Crystals that contain arsenic: calculated formation energy, mean nearest-neighbour distance and density

I ran PBEsol calculations in VASP for 7 crystals that contain arsenic, and the table below gives the formation energy, mean nearest-neighbour distance and density that came out of them. I included the mean atomic mass, though it comes from the formula alone and not from the calculations.

```
crystal	structure	mean atomic mass (u)	formation energy (eV/atom)	mean nearest-neighbour distance (Å)	density (g/cm³)
KLi2AsO4	I-42m	23.99	-1.88	1.9154	3.21
Al6As4PN	Pm	42.21	-0.49	2.2551	3.52
AlGa7As8	P3m1	69.65	-0.32	2.4502	5.09
Ge3As4	P6_3	73.94	0.19	2.4803	4.68
Hf3AsPS3	P-6	92.19	-1.18	2.5379	7.99
In3Sb2As	Imm2	110.48	-0.10	2.7028	5.66
K2Hg2SbAs	P-6m2	112.68	-0.35	3.0065	5.88
```

The mean atomic mass and the mean nearest-neighbour distance put the crystals in precisely the same order, with no crystal out of place. The mean nearest-neighbour distance ranges from 1.9154 Å for KLi2AsO4 up to 3.0065 Å for K2Hg2SbAs.